For 10 crystals of four elements I ran rVV10 calculations in VASP to get the effective hole mass and minimum direct gap. The values are in the table. Some of these crystals exist only on paper, and nothing in these calculations tells me whether they can be made.

| crystal | structure | hole mass (mₑ) | minimum direct gap (eV) |
|---|---|---|---|
| Al2In2BN5 | R3m | 0.47 | 0.6 |
| H4SeCN2 | P-42_1m | 2.02 | 3.3 |
| H4SeCN2 | Pmc2_1 | 1.05 | 2.6 |
| Si4Sn4Te9S3 | P1 | 0.68 | 1.0 |
| LiCoH4O4 | P-1 | 5.77 | 1.2 |
| H4CN2O | Pnma | 3.63 | 5.0 |
| HfSnN2F2 | P-4m2 | 1.63 | 1.5 |
| Ge4SnTe4S | R3m | 0.29 | 0.7 |
| TeH4CN2 | P2_12_12 | 0.86 | 1.8 |
| H4CSN2 | Pnma | 1.21 | 3.2 |

The effective hole mass runs from 0.29 mₑ for Ge4SnTe4S up to 5.77 mₑ for LiCoH4O4. The effective hole mass and the minimum direct gap tend to rise together in this table, although a few rows break the pattern. One exception is LiCoH4O4: its effective hole mass is larger than that of H4CSN2 (5.77 mₑ against 1.21 mₑ), yet its minimum direct gap is smaller (1.2 eV against 3.2 eV). Taking only the 6 crystals that contain hydrogen, I get a mean effective hole mass of 2.42 mₑ. The others give 0.77 mₑ.